## Calculated work function, density of states near the Fermi level and mean nearest-neighbour distance of films that contain silicon

For 6 films that contain silicon I computed the work function, density of states near the Fermi level and mean nearest-neighbour distance with PBEsol. The calculations were carried out in the unnamed plane-wave code, and the table summarizes the results.

| crystal | crystal structure | film | work function (eV) | DOS within 0.2 eV of the Fermi level (states/eV per atom) | mean nearest-neighbour distance (Å) |
|---|---|---|---|---|---|
| Ti3Ta2Si10(001) | – | 11 Å, Ta at the surface | 4.25 | 0.7 | 2.540 |
| TiWSi2Ge2(110) | F222 | 6.2 Å | 4.44 | 0.6 | 2.498 |
| MgSi(010) | P-1 | 11.5 Å | 3.26 | 0.3 | 2.566 |
| Co5Si3Ge2(101) | P4/mmm | 10.8 Å | 4.86 | 0.6 | 2.312 |
| Ca5Co6Pd4Si10(100) | – | 10 Å, Pd at the surface | 4.10 | 0.6 | 2.417 |
| Pt2SiGe(001) | P2_1 | 10.9 Å | 4.69 | 0.4 | 2.414 |

In this set, the work function is largest for Co5Si3Ge2(101) and smallest for MgSi(010), at 4.86 eV and 3.26 eV respectively. On the whole, the work function falls as the mean nearest-neighbour distance rises: where the mean nearest-neighbour distance is larger, the work function is mostly smaller. An exception is Ti3Ta2Si10(001): its mean nearest-neighbour distance of 2.540 Å is larger than that of Ca5Co6Pd4Si10(100) (2.417 Å), but its work function is larger, 4.25 eV compared with 4.10 eV. Of the crystals in the table, 3 contain germanium. Their work function averages 4.66 eV, against 3.87 eV for all others.